### Calculated effective electron mass, effective hole mass and minimum direct gap of crystals that contain zirconium

Below are 6 crystals that contain zirconium. Their effective electron mass, effective hole mass and minimum direct gap come from LDA calculations run in CP2K 2026.2. The crystal structures were relaxed beforehand with PBEsol, a different method from the one used for these values.

```
crystal    structure  electron mass (mₑ)  hole mass (mₑ)  minimum direct gap (eV)
ZrSiC2           R3m               0.473            0.76                     0.95
ZrTiPb2O6       Amm2               0.292            0.53                     2.09
ZrS2          P2_1/c               0.527            0.42                     0.83
Zr3N2O3       Cmc2_1               1.151            1.71                     2.79
Zr3Si3N8          R3               1.064            1.44                     2.37
ZrTiZn2O6         R3               0.930            1.54                     2.74
```

As a tendency, the crystals with the larger effective hole masses are also those with the larger effective electron masses, with some exceptions. This does not hold for ZrSiC2 against ZrS2. With 0.76 mₑ its effective hole mass is larger than the 0.42 mₑ of ZrS2, but its effective electron mass is smaller: 0.473 mₑ compared with 0.527 mₑ. No crystal here has an effective electron mass above that of Zr3N2O3, which is 1.151 mₑ, and none has one below that of ZrTiPb2O6, which is 0.292 mₑ.